Work function and density of states near the Fermi level across films with (0001) faces

We worked through 9 films with (0001) faces in GPAW 26.7.0, computing the work function and density of states near the Fermi level of each with LDA, and the results went into the table below. The structures we used had already been relaxed with PBEsol, a different method from the one used here.

```
crystal          crystal structure                     film  work function (eV)  DOS within 0.2 eV of the Fermi level (states/eV per atom)
Lu(0001)                       hcp                   13.4 Å                3.62                                                        2.2
AlMoSi(0001)                P3_212                   11.0 Å                4.34                                                        0.7
GaInAu2Sn(0001)                  –  13 Å, Sn at the surface                4.37                                                        0.6
Sb(0001)                         –  15 Å, Sb at the surface                4.46                                                        0.1
TaSi2(0001)                 P6_422                    4.4 Å                4.57                                                        0.6
InCu6Sn(0001)                    –   8 Å, In at the surface                4.86                                                        0.4
Mo6SiSn(0001)                    –   9 Å, Si at the surface                4.99                                                        0.5
TaCo3(0001)                   R-3m                   16.4 Å                5.31                                                        1.3
Co(0001)                  P6_3/mmc                   13.9 Å                5.38                                                        0.9
```

Of all the crystals, Co(0001) had the largest work function, 5.38 eV, and Lu(0001) had the smallest work function, 3.62 eV. We looked for a link between work function and density of states near the Fermi level and, for these crystals, did not find a clear one.